Minimum direct gap, minimum optical phonon frequency, density and maximum zone-centre phonon frequency without LO shift of crystals of two elements

This table holds the minimum direct gap, minimum optical phonon frequency, density and maximum zone-centre phonon frequency without LO shift of 8 crystals of two elements. The numbers come from PBEsol calculations run in the unnamed plane-wave code.

| crystal | minimum direct gap (eV) | min. optical phonon at Γ (cm⁻¹) | density (g/cm³) | max. phonon at Γ, no LO shift (cm⁻¹) |
|---|---|---|---|---|
| BeTe3 (P-42_1m) | 0.626 | 30 | 5.6 | 334 |
| ThO2 (rutile) | 4.207 | 61 | 8.6 | 659 |
| HfS2 (P2_1/c) | 1.118 | 73 | 6.9 | 401 |
| HfO2 (P4_2/mnm) | 3.893 | 92 | 9.3 | 787 |
| GeC (R3m) | 3.201 | 101 | 5.9 | 771 |
| RuSi (P2_13) | 0.330 | 163 | 8.3 | 445 |
| CeO2 (fluorite) | 2.075 | 277 | 7.3 | 434 |
| ThO2 (fluorite) | 4.480 | 281 | 10.2 | 451 |

The density spans from 5.6 g/cm³ for BeTe3 to 10.2 g/cm³ for ThO2 (fluorite). As a rule, a higher density comes with a larger minimum direct gap. There may be exceptions. Take RuSi and GeC. The density of RuSi is higher (8.3 g/cm³ vs. 5.9 g/cm³), but its minimum direct gap is smaller (0.330 eV vs. 3.201 eV). This goes against the trend. Take the 4 crystals that contain oxygen. On average, their density is 8.8 g/cm³. The other crystals average 6.7 g/cm³.